## Crystals that contain gold, mean nearest-neighbour distance, density of states near the Fermi level, maximum zone-centre phonon frequency without LO shift and minimum optical phonon frequency

I calculated the mean nearest-neighbour distance, density of states near the Fermi level, maximum zone-centre phonon frequency without LO shift and minimum optical phonon frequency of 6 crystals that contain gold with LDA, using Quantum ESPRESSO 7.5, and collected the results in the table below.

```
crystal     structure  mean nearest-neighbour distance (Å)  DOS within 0.2 eV of the Fermi level (states/eV per atom)  max. phonon at Γ, no LO shift (cm⁻¹)  min. optical phonon at Γ (cm⁻¹)
AuRu          WC type                                 2.74                                                      1.454                                217.52                           105.79
YInAu2        Heusler                                 2.95                                                      0.399                                158.15                            71.30
AuPb2          I4/mcm                                 2.98                                                      0.345                                140.67                            38.67
Li2Au          I4/mcm                                 2.63                                                      0.300                                380.42                            69.12
Al2Au    antifluorite                                 2.58                                                      0.299                                270.43                           234.37
Li2AuAs       Heusler                                 2.63                                                      0.286                                367.83                            93.60
```

Most crystals with a larger mean nearest-neighbour distance come out with a lower minimum optical phonon frequency. Against this tendency, the minimum optical phonon frequency of AuRu (105.79 cm⁻¹) is higher than that of Li2Au (69.12 cm⁻¹), although AuRu has a larger mean nearest-neighbour distance (2.74 Å against 2.63 Å). I find the highest minimum optical phonon frequency for Al2Au (234.37 cm⁻¹) and the lowest minimum optical phonon frequency for AuPb2 (38.67 cm⁻¹).